## Results for crystals that contain ruthenium: densities of states near the Fermi level

For 13 crystals that contain ruthenium, the densities of states near the Fermi level were calculated with WC, using SIESTA, and are collected in the table below. The geometry of each crystal was taken from a previous relaxation with PBEsol. The mean atomic mass is simply worked out from the formula, not obtained from the calculations.

```
crystal             DOS within 0.2 eV of the Fermi level (states/eV per atom)  mean atomic mass (u)
Ba2TiRuO6 (P4/mmm)                                                      0.367                 51.96
Sr2RuSnO6 (I4/m)                                                        0.482                 49.10
SrCaRu2O6 (Imm2)                                                        0.519                 42.58
SrRu2PbO6 (I-42m)                                                       0.575                 59.30
Ru2AsP (Pmn2_1)                                                         0.588                 77.01
RuBiO3 (R3c)                                                            0.602                 71.61
FeRu2Sn (Heusler)                                                       0.613                 94.17
Ru4Mo (P-6m2)                                                           0.944                100.05
AlRu2W (Heusler)                                                        0.981                103.24
PtRu2W (Heusler)                                                        1.036                145.26
Mn6PdRu (P-6m2)                                                         1.085                 67.14
InRu2W (Heusler)                                                        1.193                125.20
Ni2CuRu (R3m)                                                           1.289                 70.50
```

There is a general trend in the table. When the mean atomic mass is higher, the density of states near the Fermi level is in most cases higher as well. Not every pair follows the tendency. FeRu2Sn has the higher mean atomic mass (94.17 u, compared with 67.14 u for Mn6PdRu), yet its density of states near the Fermi level is lower (0.613 states/eV per atom, compared with 1.085 states/eV per atom). The 5 crystals that contain oxygen have a mean density of states near the Fermi level of 0.509 states/eV per atom. For the others, the mean is 0.966 states/eV per atom. RuBiO3 and Ni2CuRu have nearly the same mean atomic mass (71.61 u and 70.50 u), but clearly different values of density of states near the Fermi level: 0.602 states/eV per atom and 1.289 states/eV per atom.